Listed here are Poisson's ratio, transverse speed of sound and Young's modulus for 10 crystals that contain lead. The values were obtained from calculations with PET-OMAD-S in UPET.

\begin{tabular}{lrrrr}
\hline
crystal & structure & Poisson's ratio & transverse speed of sound (km/s) & Young's modulus (GPa) \\
\hline
V10SiPbB4 & I422 & 0.221 & 4.37 & 326.95 \\
Si9Pb & Imm2 & 0.277 & 3.39 & 104.46 \\
Sc3AlPb & Pm-3m & 0.244 & 2.57 & 77.81 \\
MgPb4Se2S3 & Cm & 0.270 & 1.90 & 66.81 \\
SiPb2C & P-4m2 & 0.302 & 1.88 & 73.62 \\
SnPbTe2 & R-3m & 0.267 & 1.71 & 55.69 \\
BaPb3Se4 & Pm-3m & 0.300 & 1.69 & 54.82 \\
Pb4TeSe3 & Pm-3m & 0.301 & 1.60 & 55.09 \\
HgPbTeS & Pmm2 & 0.271 & 1.44 & 41.93 \\
SiPb3 & P-4m2 & 0.362 & 1.18 & 29.17 \\
\hline
\end{tabular}

The highest transverse speed of sound in the table is found for V10SiPbB4 (4.37 km/s), the lowest for SiPb3 (1.18 km/s). In general, the transverse speed of sound is higher where the Young's modulus is higher.

One exception is given by SiPb2C and MgPb4Se2S3, with values of Young's modulus of 73.62 GPa and 66.81 GPa and values of transverse speed of sound of 1.88 km/s and 1.90 km/s. Here the crystal with the higher Young's modulus, SiPb2C, has the lower transverse speed of sound. A mean transverse speed of sound of 2.71 km/s is found for the 4 crystals that contain silicon. For the others, the mean is 1.82 km/s.